For 13 crystals that contain yttrium, the minimum optical phonon frequency and mean nearest-neighbour distance were calculated with MACE-MPA-0. The program used was MACE 0.3.16. The table below shows the results.

| crystal | min. optical phonon at Γ (cm⁻¹) | mean nearest-neighbour distance (Å) |
|---|---|---|
| Y2SiGeO7 (Pm) | 90.49 | 1.7871 |
| YScAl2O6 (P2_1/c) | -138.58 | 1.8664 |
| Y2AlGa2N5 (I4mm) | -337.45 | 1.9918 |
| YAl2BiO6 (R32) | -95.94 | 2.0061 |
| LaYTi2O6 (P-3m1) | 60.50 | 2.0526 |
| La2YAlO6 (Amm2) | 87.85 | 2.1373 |
| KYMo2O6 (P-6m2) | -265.25 | 2.2010 |
| YGa2N3 (P-3m1) | -147.98 | 2.2187 |
| Y2Sc5N7 (C2/m) | 133.36 | 2.2648 |
| LaYO3 (P-3m1) | 67.00 | 2.3628 |
| Y2Mg3P4 (P-43m) | 94.95 | 2.6479 |
| Y2Mg3As4 (P-43m) | 48.76 | 2.7506 |
| LaYRu6Sn4 (P6/mmm) | -82.33 | 2.7703 |

LaYRu6Sn4 has the largest mean nearest-neighbour distance, 2.7703 Å. Y2SiGeO7 has the smallest, 1.7871 Å. Knowing the minimum optical phonon frequency of a crystal in this table does not tell us much about its mean nearest-neighbour distance. Negative values in the phonon table are the usual way of writing imaginary frequencies. Their presence means the structure, as given, is not a stable one. Keep in mind that a calculated crystal is not necessarily one that can be made. Some of the crystals here exist only on paper.